**Calculated basal-plane product of resistivity and mean free path and Drude plasma energy for crystals that contain arsenic**

For 11 crystals that contain arsenic, basal-plane product of resistivity and mean free path and Drude plasma energy as calculated with PBEsol using VASP.

```
crystal             basal-plane product of resistivity and mean free path (×10⁻¹⁶ Ω m²)  Drude plasma energy (eV)
SrIrAs (P6_3/mmc)                                                                  8.71                       5.0
Mo2AsP (P-6m2)                                                                    12.83                       5.3
HfTiAsC (P4/mmm)                                                                  13.65                       4.9
SrNi2As2 (I4/mmm)                                                                 13.87                       4.6
BaRh2As2 (I4/mmm)                                                                 14.36                       4.1
TiAs (NiAs type)                                                                  16.86                       3.4
Sr2NiCuAs2 (P-6m2)                                                                17.40                       3.3
CaFe2As2 (I4/mmm)                                                                 22.50                       3.2
LaRu2As2 (I4/mmm)                                                                 31.47                       3.8
BaAg2As2 (I4/mmm)                                                                 33.67                       3.1
Ta2AsP (P-6m2)                                                                    69.87                       2.0
```

Mostly, a crystal with a higher Drude plasma energy has a smaller basal-plane product of resistivity and mean free path. LaRu2As2 and Sr2NiCuAs2 go against this. LaRu2As2 has the higher Drude plasma energy (3.8 eV against 3.3 eV) but a larger basal-plane product of resistivity and mean free path (31.47 ×10⁻¹⁶ Ω m² against 17.40 ×10⁻¹⁶ Ω m²). Drude plasma energy is highest for Mo2AsP (5.3 eV) and lowest for Ta2AsP (2.0 eV).